Density of states near the Fermi level, surface energy and mean nearest-neighbour distance for a set of films that contain palladium

Please find below the density of states near the Fermi level, surface energy and mean nearest-neighbour distance of 6 films that contain palladium, which I calculated with rev-vdW-DF2 in CP2K.

```
crystal        crystal structure    film  DOS within 0.2 eV of the Fermi level (states/eV per atom)  surface energy (J/m²)  mean nearest-neighbour distance (Å)
PdTe(10-10)            NiAs type  10.8 Å                                                        0.5                   0.66                                2.800
PdSn(010)                   Pnma   7.9 Å                                                        0.5                   1.14                                2.707
BaPdAs(11-20)              P-6m2  10.8 Å                                                        0.8                   0.91                                2.782
HfPdBi(110)                 I4mm   7.2 Å                                                        0.9                   1.21                                2.805
PdPtSi2(100)              Pmn2_1   8.8 Å                                                        0.4                   1.70                                2.405
PdTeSe(11-20)               P3m1   7.8 Å                                                        0.6                   0.87                                2.600
```

There is a general tendency for the density of states near the Fermi level to be higher where the mean nearest-neighbour distance is larger. This does not hold for PdTe(10-10) and PdTeSe(11-20). The mean nearest-neighbour distance of PdTe(10-10) is larger, at 2.800 Å against 2.600 Å, but its density of states near the Fermi level is lower, at 0.5 states/eV per atom against 0.6 states/eV per atom.